### Calculated bulk modulus and maximum zone-centre phonon frequency without LO shift across crystals of space group I4mm

Here we have 10 crystals of space group I4mm. Their bulk modulus and maximum zone-centre phonon frequency without LO shift were computed with PET-OMat-S, using UPET.

```
crystal     bulk modulus (GPa)  max. phonon at Γ, no LO shift (cm⁻¹)
ScVHg                     90.9                                220.62
AlCuAg                   107.3                                241.49
CoNi2Pd2                 176.2                                253.09
FeCoNi                   171.3                                258.74
Mn2Co3Ni2                 96.3                                268.80
Co3Ni2Cu2                172.5                                271.40
Fe2Co2Ni                 167.5                                292.48
Ta3Nb4N7                 297.3                                577.39
Ti2CrC2N                 247.5                                644.82
Hf2TiNb2C5               253.0                                676.17
```

Looking at the maximum zone-centre phonon frequency without LO shift, Hf2TiNb2C5 sits at the top with 676.17 cm⁻¹, while ScVHg is at the bottom with 220.62 cm⁻¹. The maximum zone-centre phonon frequency without LO shift and the bulk modulus tend to go up together: where the maximum zone-centre phonon frequency without LO shift is higher, the bulk modulus is mostly higher as well. The tendency does not hold for Fe2Co2Ni compared with CoNi2Pd2. Although the maximum zone-centre phonon frequency without LO shift of Fe2Co2Ni is higher, at 292.48 cm⁻¹ against 253.09 cm⁻¹, its bulk modulus of 167.5 GPa is lower than the 176.2 GPa of CoNi2Pd2. Among the crystals that contain nickel, 5 in number, the mean maximum zone-centre phonon frequency without LO shift is 268.90 cm⁻¹. For the other crystals it is 472.10 cm⁻¹.